Calculated minimum direct gap, electron affinity and surface energy of films that contain lanthanum

For 13 films that contain lanthanum, we calculated the minimum direct gap, electron affinity and surface energy with PBE, using VASP, and gathered the results in the table.

```
crystal         crystal structure    film  minimum direct gap (eV)  electron affinity (eV)  surface energy (J/m²)
RbKLa2Te4(010)               C2/m   4.7 Å                     2.37                    2.58                  0.339
LaAsO3(001)                P2_1/m   6.1 Å                     3.13                    2.00                  0.376
LaVO4(100)               I4_1/amd  11.3 Å                     3.08                    4.12                  0.404
La2SnS5(100)                 Pbam   4.0 Å                     1.31                    4.96                  0.426
LaSbTe(100)                P4/nmm   8.8 Å                     0.22                    4.24                  0.635
LaAgO2(11-20)            P6_3/mmc   9.6 Å                     2.33                    1.77                  0.653
LaCuSO(100)                P4/nmm   4.0 Å                     1.34                    2.92                  0.657
La2SO6(001)                  C2/c  16.1 Å                     3.98                    1.09                  0.684
BaLaGaO4(100)                I4mm   7.9 Å                     2.11                    2.30                  0.770
LaSO(110)                    Cmce   8.1 Å                     2.05                    1.84                  0.812
La2S2O(010)                  Pnma   8.2 Å                     2.32                    2.15                  0.833
La3LuO6(11-20)               P3m1   7.7 Å                     2.78                    1.33                  0.875
LiLaTiO4(100)              P4/nmm   5.6 Å                     2.04                    2.71                  0.896
```

Here minimum direct gap and electron affinity pull in opposite directions. Where the minimum direct gap is larger, the electron affinity is usually smaller. Compare LaVO4(100) with LaSO(110). LaVO4(100) has a larger minimum direct gap, 3.08 eV against 2.05 eV, and still its electron affinity, at 4.12 eV, is larger than that of LaSO(110), at 1.84 eV. Of all the crystals here, La2SO6(001) has the largest minimum direct gap (3.98 eV) and LaSbTe(100) the smallest (0.22 eV).